### Band gap, volume per atom and maximum atomic spin moment for crystals that contain oxygen

Below you will find 10 crystals that contain oxygen. Their band gap, volume per atom and maximum atomic spin moment were computed with PBEsol in VASP 6.6.1.

| crystal | band gap (eV) | volume per atom (Å³) | max. spin moment of an atom (μB) |
|---|---|---|---|
| LaEuTi2O6 (P4/mmm) | 0.000 | 11.82 | 6.56 |
| BaFe2O4 (P6_322) | 1.574 | 15.43 | 3.35 |
| GaFe2O4 (Imma) | 0.000 | 10.27 | 3.58 |
| LaCrO3 (Pnma) | 0.630 | 11.56 | 2.69 |
| TiNi4GeO8 (F-43m) | 0.479 | 9.97 | 1.52 |
| Ca2ZrRuO6 (P4/mmm) | 0.000 | 12.69 | 1.25 |
| V2TeO2 (I4_1md) | 0.000 | 15.23 | 1.35 |
| GaFeO3 (cubic perovskite) | 0.000 | 9.97 | 2.22 |
| Pr2TiMnO6 (Fm-3m) | 0.000 | 11.10 | 2.10 |
| MgNiO2 (P-6m2) | 0.000 | 10.43 | 0.38 |

Sorting by band gap does not bring any clear order into volume per atom for this set.